For 9 crystals that contain manganese, the magnetocrystalline anisotropy energy, orbital moment of the most magnetic element and density of states near the Fermi level given here were calculated with r2SCAN, using the unnamed plane-wave code.

```
crystal,structure,"magnetic anisotropy, positive for an easy axis (meV/atom)",orbital moment of the most magnetic element (μB),DOS within 0.2 eV of the Fermi level (states/eV per atom)
MnCoRhGe,F-43m,0.000,0.017,0.27
Mn4Co3Pt,P4/mmm,0.310,0.011,0.66
MnNiSn,P6_3/mmc,0.046,0.009,0.56
MnAlNiRh,Pmmm,-0.111,0.009,0.32
MnGaNiRh,Pmmm,-0.110,0.008,0.33
MnZnNiRh,Pmmm,-0.063,0.008,0.36
MnInNiRh,Pmmm,-0.093,0.008,0.31
MnInPd2,Heusler,0.000,0.007,0.41
MnB2,P6/mmm,0.005,0.005,0.41
```

No consistent relation between the orbital moment of the most magnetic element and the magnetocrystalline anisotropy energy can be seen in these data. Of all entries, the orbital moment of the most magnetic element is highest for MnCoRhGe and lowest for MnB2, the values being 0.017 μB and 0.005 μB respectively.